Crystals that contain indium and their calculated transverse speed of sound, maximum zone-centre phonon frequency without LO shift and formation energy

Below are calculated values of the transverse speed of sound, maximum zone-centre phonon frequency without LO shift and formation energy for 14 crystals that contain indium, obtained with MACE-MPA-0 in MACE.

| crystal | transverse speed of sound (km/s) | max. phonon at Γ, no LO shift (cm⁻¹) | formation energy (eV/atom) |
|---|---|---|---|
| In2CuAg (Pmm2) | 1.005 | 167.6 | 0.0997 |
| In4CdAs4Se (R3m) | 1.882 | 217.3 | -0.3183 |
| GaIn3SbAs3 (Pmm2) | 1.982 | 215.4 | -0.2056 |
| InPd5 (P-62m) | 1.985 | 187.3 | -0.3088 |
| GaIn2Sb2P (I-4m2) | 2.068 | 282.9 | -0.1506 |
| InBAsN (P3m1) | 2.144 | 558.7 | -0.0356 |
| LuInCu2O4 (P-3m1) | 2.279 | 671.7 | -1.9395 |
| In3AsP2 (I-4m2) | 2.328 | 313.1 | -0.2372 |
| AlInIr6 (P4/mmm) | 2.417 | 243.3 | -0.1167 |
| ScInCu2O4 (C2/m) | 2.554 | 635.3 | -1.8669 |
| ScInCu2O4 (P2/m) | 2.567 | 620.0 | -1.8671 |
| V2InN (P6_3/mmc) | 2.631 | 392.4 | -0.6211 |
| ScInO3 (Cm) | 2.750 | 628.7 | -2.6368 |
| ScAl2InO6 (R3) | 4.333 | 668.8 | -2.8833 |

Across the table, the maximum zone-centre phonon frequency without LO shift ranges from 167.6 cm⁻¹ for In2CuAg to 671.7 cm⁻¹ for LuInCu2O4. As a rule, though not in every case, the crystals with a higher transverse speed of sound are also those with a higher maximum zone-centre phonon frequency without LO shift.

A counterexample is V2InN, whose transverse speed of sound (2.631 km/s) is higher than that of LuInCu2O4 (2.279 km/s) but whose maximum zone-centre phonon frequency without LO shift (392.4 cm⁻¹) is lower than the value for LuInCu2O4 (671.7 cm⁻¹). AlInIr6 and InBAsN also go against the tendency: AlInIr6 has the higher transverse speed of sound (2.417 km/s against 2.144 km/s), yet its maximum zone-centre phonon frequency without LO shift is lower than that of InBAsN (243.3 cm⁻¹ against 558.7 cm⁻¹). For the 5 crystals that contain oxygen, the mean maximum zone-centre phonon frequency without LO shift comes to 644.9 cm⁻¹, and for the rest it comes to 286.4 cm⁻¹.